## Calculated density, basal-plane Drude plasma energy and volume per atom of crystals that contain tantalum

Listed below are the density, basal-plane Drude plasma energy and volume per atom of 12 crystals that contain tantalum. All values were obtained from calculations with r2SCAN in the unnamed plane-wave code.

| crystal | density (g/cm³) | basal-plane Drude plasma energy (eV) | volume per atom (Å³) |
|---|---|---|---|
| TaMo (P4/mmm) | 13.7 | 7.21 | 16.725 |
| TaCo2Cu (P4/mmm) | 12.5 | 2.97 | 12.045 |
| Ta2NbCN2 (P3m1) | 12.4 | 4.79 | 11.009 |
| HfTaSi (P4/nmm) | 12.1 | 4.95 | 17.704 |
| TaNiGe (P6_3mc) | 12.0 | 1.46 | 14.354 |
| TaAlRu2 (P4/mmm) | 11.7 | 3.83 | 14.549 |
| HfTaVC2 (R3m) | 11.6 | 2.42 | 12.485 |
| TaP (WC type) | 11.1 | 1.91 | 15.781 |
| TaSiAs (P4/nmm) | 9.8 | 2.55 | 16.087 |
| Zr2TaC3 (P-3m1) | 9.0 | 5.21 | 12.338 |
| TaAl3Rh2 (P4mm) | 8.9 | 2.56 | 14.492 |
| TiTaV2Ge2 (P4mm) | 8.8 | 3.92 | 15.045 |

No consistent connection is found between the basal-plane Drude plasma energy and the density of the crystals listed. Of the crystals listed, TaMo has the highest basal-plane Drude plasma energy, at 7.21 eV, and TaNiGe the lowest, at 1.46 eV.